This table holds the band gap and lattice parameter a of 7 crystals of space group P2_1/c that contain sulfur. The numbers come from r2SCAN+rVV10 calculations run in the unnamed plane-wave code.

```
crystal,band gap (eV),a (Å)
SiS2,3.36,6.20
BaSnS2,2.01,6.10
OsAsS,1.30,5.93
Ge2SeS,1.13,7.41
RuAsS,1.03,5.91
FeAsS,0.85,5.68
PdSeS,0.17,5.60
```

Crystals with a larger band gap tend to have a larger lattice parameter a as well. Compare BaSnS2 (band gap 2.01 eV, lattice parameter a 6.10 Å) with Ge2SeS (band gap 1.13 eV, lattice parameter a 7.41 Å). BaSnS2 has the larger band gap, yet the smaller lattice parameter a. Of all crystals in the table, Ge2SeS has the largest lattice parameter a (7.41 Å). PdSeS has the smallest lattice parameter a (5.60 Å).